Quantum ESPRESSO 7.5 was used with rev-vdW-DF2 for all entries. The table holds distance to the site's neighbours and change in volume per atom. It covers 9 point defects in crystals that contain scandium.

| crystal | crystal structure | defect | mean distance to neighbours (Å) | change in volume (%) |
|---|---|---|---|---|
| Sc2GeSb2Se7 | P-3m1 | 14.3% I | 3.42 | 3.9 |
| ScGe2SbTe5 | P3m1 | 25% Tl | 3.37 | 2.7 |
| Sc2Ge2S5 | P-3m1 | Br-doped, cell of 36 atoms | 2.93 | 2.5 |
| ScGe2SbSe5 | P3m1 | 5% Cl | 2.67 | 0.6 |
| Sc2Ge2Te5 | P-3m1 | Ga-doped, cell of 36 atoms | 3.00 | -0.3 |
| Sc4GeTe7 | P-3m1 | Sb-doped, cell of 36 atoms | 2.97 | -0.8 |
| ScGe2BiTe5 | R3m | 12.5% Al | 2.74 | -0.8 |
| ScInGe2Te5 | P3m1 | 20% Sb | 2.71 | -1.1 |
| Sc2GeTe4 | R3m | 25% P | 2.48 | -9.7 |

Among these crystals, Sc2GeSb2Se7 with 14.3% I has the largest change in volume per atom. Sc2GeTe4 with 25% P has the smallest one. The change in volume per atom tends to follow the distance to the site's neighbours. Crystals whose distance to the site's neighbours is larger mostly have a change in volume per atom that is larger.

An exception is Sb-doped Sc4GeTe7 compared with ScGe2SbSe5 with 5% Cl. Its distance to the site's neighbours is larger: 2.97 Å versus 2.67 Å. Its change in volume per atom is smaller: -0.8 % versus 0.6 %. The mean change in volume per atom is 2.4 % for the 3 crystals that contain antimony. It is -1.7 % for the remaining ones.